**Table of density of states near the Fermi level and maximum atomic spin moment for crystals of space group P4/mmm**

We calculate the density of states near the Fermi level and maximum atomic spin moment of 17 crystals of space group P4/mmm. We use SCAN and run the calculations in VASP 6.6.1. The table below shows the results. We take the structures as relaxed with PBEsol. No calculation gives the mean atomic mass. We take it from the formula.

| crystal | mean atomic mass (u) | DOS within 0.2 eV of the Fermi level (states/eV per atom) | max. spin moment of an atom (μB) |
|---|---|---|---|
| CsVO2 | 53.96 | 0.76 | 2.66 |
| RbVO2 | 42.10 | 0.74 | 2.50 |
| Co5Pd | 66.85 | 0.69 | 1.96 |
| LaMnZn2 | 81.15 | 0.67 | 3.87 |
| Co3Cu | 60.09 | 0.64 | 1.82 |
| FeNi | 57.27 | 0.58 | 2.85 |
| KVO2 | 30.51 | 0.58 | 2.19 |
| Mn2ZnAl | 50.56 | 0.54 | 3.00 |
| Rh2Pb2O5 | 77.80 | 0.47 | 0.94 |
| SrCoNO2 | 38.51 | 0.35 | 0.98 |
| MgCoO2 | 28.81 | 0.33 | 1.14 |
| Al2CoPt | 76.99 | 0.30 | 0.97 |
| TaRuPb2O6 | 79.24 | 0.21 | 0.77 |
| Sr2TaRuO6 | 55.33 | 0.18 | 0.82 |
| La2FeSiO6 | 45.77 | 0.17 | 3.01 |
| Sr2Mn2O5 | 40.57 | 0.11 | 3.30 |
| La2MnAlO6 | 45.57 | 0.08 | 3.65 |

The mean atomic mass neither rises nor falls in any clear way with the maximum atomic spin moment here. The maximum atomic spin moment ranges from 0.77 μB for TaRuPb2O6 to 3.87 μB for LaMnZn2.